**Calculated volume per atom and formation energy of crystals that contain selenium**

We calculated the volume per atom and formation energy of 10 crystals that contain selenium with PBE, using VASP 6.6.1. The values are collected below. Unlike the other columns, the mean atomic mass needs no calculation and follows from the formula.

```
crystal,volume per atom (Å³),mean atomic mass (u),formation energy (eV/atom)
Tl5AgSe3 (P-62m),32.82,151.9,-0.22
Ta2MoSe8 (Cmmm),29.91,99.1,-0.23
Sn5Se3S2 (R-3m),26.64,89.5,-0.42
ScTaPb2Se6 (Fm-3m),27.17,111.4,-0.58
CsBSe3 (P2_1/c),31.24,76.1,-0.59
MgSnTeSe (P3m1),34.57,87.4,-0.59
Mg3Sn3Se2S4 (P2/m),22.75,59.6,-0.78
Nb2Se3 (P2_1/m),20.55,84.5,-0.87
Mg2Cd2SeS3 (Cmmm),20.20,56.1,-0.90
DyCrSe3 (Pnma),21.45,90.3,-1.44
```

The volume per atom is largest for MgSnTeSe and smallest for Mg2Cd2SeS3, with values of 34.57 Å³ and 20.20 Å³. The formation energy and the volume per atom tend to rise together: where the formation energy is higher, the volume per atom is usually larger. Compare Ta2MoSe8 and MgSnTeSe: the formation energy of Ta2MoSe8 is higher (−0.23 eV/atom against −0.59 eV/atom), while its volume per atom of 29.91 Å³ is smaller than the 34.57 Å³ of MgSnTeSe. Sn5Se3S2 and CsBSe3 also go against the trend: Sn5Se3S2 has the higher formation energy (−0.42 eV/atom against −0.59 eV/atom), yet its volume per atom is smaller than that of CsBSe3 (26.64 Å³ against 31.24 Å³).